Crystals of space group P2_13: bulk modulus, elastic constant C11 and maximum zone-centre phonon frequency without LO shift

The table below lists the bulk modulus, elastic constant C11 and maximum zone-centre phonon frequency without LO shift of 7 crystals of space group P2_13, all calculated with PBEsol in GPAW 26.7.0.

```
crystal  bulk modulus (GPa)  C11 (GPa)  max. phonon at Γ, no LO shift (cm⁻¹)
FeSi                    238      411.3                                480.81
OsSi                    232      278.4                                476.73
RuSi                    229      328.5                                446.30
CoGe                    188      290.1                                300.38
OsPb                    160      207.9                                177.77
HfSO                    153      230.6                                606.06
SnSO                    110      137.1                                518.39
```

Of all the crystals in the table, FeSi has the highest elastic constant C11 (411.3 GPa) and SnSO the lowest (137.1 GPa). Most of the time, the crystals whose bulk modulus is higher are also the ones whose elastic constant C11 is higher.

One case that goes against this is OsSi compared with RuSi. With a bulk modulus of 232 GPa against 229 GPa, OsSi has the higher bulk modulus, but its elastic constant C11 of 278.4 GPa is lower than the 328.5 GPa of RuSi. The 3 crystals that contain silicon have a mean elastic constant C11 of 339.4 GPa, compared with 216.4 GPa for the others.